We run UPET with PET-OMat-S on 9 crystals that contain boron and report their calculated minimum optical phonon frequency, shear modulus, longitudinal speed of sound and transverse speed of sound in the table.

| crystal | structure | min. optical phonon at Γ (cm⁻¹) | shear modulus (GPa) | longitudinal speed of sound (km/s) | transverse speed of sound (km/s) |
|---|---|---|---|---|---|
| B2Te5 | I4/m | 85 | 16.9 | 3.010 | 1.76 |
| AlPd6BBi | P-6 | 56 | 30.0 | 4.053 | 1.68 |
| AlBSbAs | Pmm2 | 97 | 42.0 | 5.333 | 3.01 |
| Sc3B5N8 | C2 | 108 | 55.7 | 7.781 | 4.27 |
| ScGaB2O6 | R-3 | 200 | 91.8 | 8.539 | 4.78 |
| Co4B3 | C2/c | 111 | 96.3 | 7.109 | 3.54 |
| Fe3B | Cmcm | 169 | 104.3 | 6.338 | 3.70 |
| Mo3B | Cmcm | 137 | 106.8 | 6.585 | 3.38 |
| ScVB2 | P2_1/m | 185 | 139.5 | 8.892 | 5.60 |

Where the transverse speed of sound is higher, the minimum optical phonon frequency is usually higher too. Sc3B5N8 and Mo3B run against this tendency: Sc3B5N8 has the higher transverse speed of sound of the two (4.27 km/s against 3.38 km/s), yet its minimum optical phonon frequency, 108 cm⁻¹, is lower than that of Mo3B, 137 cm⁻¹.